Table of electron affinity and ionisation energy for films that contain nitrogen

All 9 films that contain nitrogen in the table were calculated in SIESTA with vdW-DF-cx, and the electron affinity and ionisation energy given are the resulting values. Structures were not relaxed in these runs but taken from a prior relaxation with r2SCAN.

| crystal | crystal structure | film | electron affinity (eV) | ionisation energy (eV) |
|---|---|---|---|---|
| Sc4AlGaN6(010) | C2/m | 9.2 Å | 2.1 | 3.22 |
| ScAl3N4(11-20) | P3m1 | 8.0 Å | 2.3 | 4.86 |
| TaNbN2(110) | Cmc2_1 | 8.2 Å | 2.8 | 2.86 |
| AlN(10-10) | wurtzite | 16.2 Å | 2.9 | 5.68 |
| GaBN2(11-20) | P3m1 | 8.6 Å | 3.0 | 5.21 |
| Sc4AlN5(010) | Immm | 8.9 Å | 3.2 | 3.59 |
| Al3InN4(010) | Cm | 6.4 Å | 3.7 | 5.56 |
| B3P2N(100) | Imm2 | 9.0 Å | 4.6 | 5.70 |
| GeSn2N4(010) | P2_1/m | 6.6 Å | 5.3 | 5.72 |

GeSn2N4(010) has the highest ionisation energy in the table, at 5.72 eV, while TaNbN2(110) has the lowest ionisation energy, at 2.86 eV. There is a general tendency here: where the electron affinity is larger, the ionisation energy is usually higher as well. Comparing Sc4AlN5(010) and AlN(10-10) shows an exception. The electron affinity is larger for Sc4AlN5(010) (3.2 eV) than for AlN(10-10) (2.9 eV). The ionisation energy, however, is lower for Sc4AlN5(010) (3.59 eV) than for AlN(10-10) (5.68 eV). The 3 crystals that contain scandium have a mean ionisation energy of 3.89 eV, compared with 5.12 eV for the rest.